Each row is one of 9 crystals that contain silver. The columns give the Grüneisen parameter, entropy at 298 K, mean nearest-neighbour distance and bulk modulus. These were calculated in VASP with PBEsol.

| crystal | Grüneisen parameter at 300 K | entropy at 298 K (J/(K·mol of atoms)) | mean nearest-neighbour distance (Å) | bulk modulus (GPa) |
|---|---|---|---|---|
| Li3Ag (Cu3Au type) | 1.246 | 29.32 | 2.84 | 27.7 |
| TlAgS (Pnma) | 0.870 | 50.52 | 2.69 | 31.0 |
| MgAgSb (half-Heusler) | 1.844 | 39.63 | 2.80 | 67.4 |
| Mg4Ag3AuSb4 (P-43m) | 1.844 | 39.42 | 2.78 | 69.9 |
| YAgSb2 (P4/nmm) | 1.850 | 42.58 | 2.97 | 75.6 |
| Mg2AgAu (P4/mmm) | 2.172 | 38.65 | 2.83 | 83.6 |
| Al3Ag (Cmmm) | 2.337 | 32.69 | 2.83 | 93.1 |
| AlCuAg (half-Heusler) | 1.819 | 36.39 | 2.52 | 100.2 |
| AgPt (P-3m1) | 2.534 | 40.73 | 2.77 | 193.2 |

The largest value of the bulk modulus is 193.2 GPa, for AgPt. The smallest is 27.7 GPa, for Li3Ag. Crystals with a higher bulk modulus mostly have a larger Grüneisen parameter. Compare AlCuAg and YAgSb2. AlCuAg has a higher bulk modulus, 100.2 GPa against 75.6 GPa. Yet its Grüneisen parameter is smaller, 1.819 against 1.850.